## Crystals of space group R3m: density and mean nearest-neighbour distance

We calculated the density and mean nearest-neighbour distance of 13 crystals of space group R3m with WC. The runs were done in SIESTA. The table shows the results. Mean atomic mass is fixed by the formula. It is not an output of the calculations.

```
crystal      density (g/cm³)  mean nearest-neighbour distance (Å)  mean atomic mass (u)
HfTiCN                 9.644                                 2.19                    63
Hg2TeSe                7.861                                 2.71                   152
GaInN2                 6.434                                 2.01                    53
GaCuO2                 5.716                                 1.91                    41
TiGe2N4                5.601                                 1.94                    36
Ga2In3Sb4As            5.527                                 2.68                   105
In4SbP2N               5.390                                 2.45                    82
GaInAs2                5.331                                 2.52                    84
CuInS2                 4.775                                 2.34                    61
Ga5Sb2P3               4.771                                 2.43                    69
GaBAsP                 4.526                                 2.17                    47
GaInP2                 4.424                                 2.42                    62
MgPbS2                 4.311                                 2.57                    74
```

The mean atomic mass and the mean nearest-neighbour distance tend to rise together. A higher mean atomic mass mostly goes with a larger mean nearest-neighbour distance. Compare HfTiCN and CuInS2. HfTiCN has a higher mean atomic mass, 63 u against 61 u. Yet its mean nearest-neighbour distance is smaller, 2.19 Å against 2.34 Å.